## Exercise: comparing band gap, mean nearest-neighbour distance and energy above the bulk across sheets that contain sulfur

We start from a table of 14 sheets that contain sulfur. For each one it gives the band gap, mean nearest-neighbour distance and energy above the bulk, as calculated with r2SCAN+D3(BJ) in VASP.

<table>
<tr><th>crystal</th><th>form</th><th>band gap (eV)</th><th>mean nearest-neighbour distance (Å)</th><th>energy above the bulk (J/m²)</th></tr>
<tr><td>Nb2CS2</td><td>3 layers</td><td>0.0</td><td>2.3351</td><td>0.5</td></tr>
<tr><td>VSbS4</td><td>2 layers</td><td>0.0</td><td>2.3877</td><td>0.3</td></tr>
<tr><td>NbGaSe2S2</td><td>single layer</td><td>0.3</td><td>2.3898</td><td>0.3</td></tr>
<tr><td>TaMoS4</td><td>single layer</td><td>0.0</td><td>2.4251</td><td>0.5</td></tr>
<tr><td>W2SnSe2S4</td><td>2 layers</td><td>0.5</td><td>2.4622</td><td>0.4</td></tr>
<tr><td>NbS2</td><td>single layer</td><td>0.0</td><td>2.4737</td><td>0.4</td></tr>
<tr><td>TiSn2S6</td><td>2 layers</td><td>0.8</td><td>2.4971</td><td>0.3</td></tr>
<tr><td>PtSn2Se5S</td><td>2 layers</td><td>1.5</td><td>2.5049</td><td>0.3</td></tr>
<tr><td>TiSn2Se3S3</td><td>3 layers</td><td>0.2</td><td>2.5269</td><td>0.3</td></tr>
<tr><td>ZrSnS4</td><td>2 layers</td><td>0.6</td><td>2.5543</td><td>0.3</td></tr>
<tr><td>In2S3</td><td>2 layers</td><td>1.3</td><td>2.5724</td><td>0.3</td></tr>
<tr><td>In6TeSe2S3</td><td>single layer</td><td>1.8</td><td>2.5820</td><td>0.2</td></tr>
<tr><td>In4TeSe2S</td><td>2 layers</td><td>1.4</td><td>2.6285</td><td>0.2</td></tr>
<tr><td>HfSn2Se5S</td><td>single layer</td><td>0.7</td><td>2.6515</td><td>0.3</td></tr>
</table>

The mean nearest-neighbour distance ranges from 2.3351 Å for Nb2CS2 up to 2.6515 Å for HfSn2Se5S. As a rule, the band gap and the mean nearest-neighbour distance rise together here, although the rule need not hold for every pair. Check PtSn2Se5S and HfSn2Se5S for yourself. PtSn2Se5S has the larger band gap (1.5 eV, against 0.7 eV for HfSn2Se5S), yet its mean nearest-neighbour distance (2.5049 Å) is smaller than that of HfSn2Se5S (2.6515 Å).